## Computed minimum direct gap, volume per atom and density for crystals that contain indium

Calculations with rev-vdW-DF2, carried out in Quantum ESPRESSO, provide the minimum direct gap, volume per atom and density of the 10 crystals that contain indium listed in the table below. The column for the mean atomic mass is derived from the formula of each crystal rather than from the calculations.

```
crystal    structure  minimum direct gap (eV)  volume per atom (Å³)  mean atomic mass (u)  density (g/cm³)
InBr3           C2/m                     2.34                31.609                  88.6             4.66
InB2N3      P6_3/mcm                     2.31                12.203                  29.7             4.05
InBr3         P2_1/c                     2.23                34.506                  88.6             4.27
InH2N           P3m1                     1.73                13.138                  32.7             4.13
InCl          I4/mmm                     1.63                33.588                  75.1             3.71
AlInP2         P-4m2                     1.57                23.219                  50.9             3.64
InSe            C2/m                     1.04                26.869                  96.9             5.99
InBi3S6          R3m                     0.72                25.287                  93.4             6.13
InAlN2          Pmma                     0.65                16.966                  42.5             4.16
Ga3In5Se8       P3m1                     0.15                27.955                  88.4             5.25
```

The mean atomic mass and the volume per atom tend to increase together: crystals with a higher mean atomic mass mostly show a larger volume per atom. The tendency does not hold for InBi3S6 and InCl. The mean atomic mass is 93.4 u for InBi3S6 and 75.1 u for InCl, but the volume per atom of InBi3S6, 25.287 Å³, is smaller than the 33.588 Å³ of InCl. A further exception is found for InSe and InBr3 (P2_1/c). Although InSe has the higher mean atomic mass (96.9 u against 88.6 u), its volume per atom of 26.869 Å³ is smaller than that of InBr3 (P2_1/c), which is 34.506 Å³.